### Table of densities of states near the Fermi level for crystals of space group P3m1

Scope: 16 crystals of space group P3m1. Quantities: densities of states near the Fermi level. Method: SCAN, run in GPAW 26.7.0. The crystal structures were relaxed beforehand with a different method, PBE. The mean atomic mass is given for reference. It comes from the formula, not from the calculations.

```
crystal,mean atomic mass (u),DOS within 0.2 eV of the Fermi level (states/eV per atom)
TiMoCN,42.5,0.87
MgCu3Se2S2,54.6,0.77
CdCu3Se2S2,65.6,0.73
CdHgSbCl,117.6,0.22
GeSn2C,80.5,0.21
Si2GeC,35.2,0.21
Ge3Pb,106.3,0.18
Ga2InBiAs2,102.2,0.18
ZnSiP2,38.9,0.16
SiGe3Pb2,110.1,0.15
SiGe2C,46.3,0.12
GaInSbAs,95.3,0.11
GaInAsN,68.4,0.10
AlGa2As2N,55.0,0.09
Ge3Sn,84.1,0.07
Ga4Sb3As,89.9,0.03
```

The density of states near the Fermi level is highest for TiMoCN, at 0.87 states/eV per atom, and lowest for Ga4Sb3As, at 0.03 states/eV per atom. No clear relation between the density of states near the Fermi level and the mean atomic mass is apparent in these data.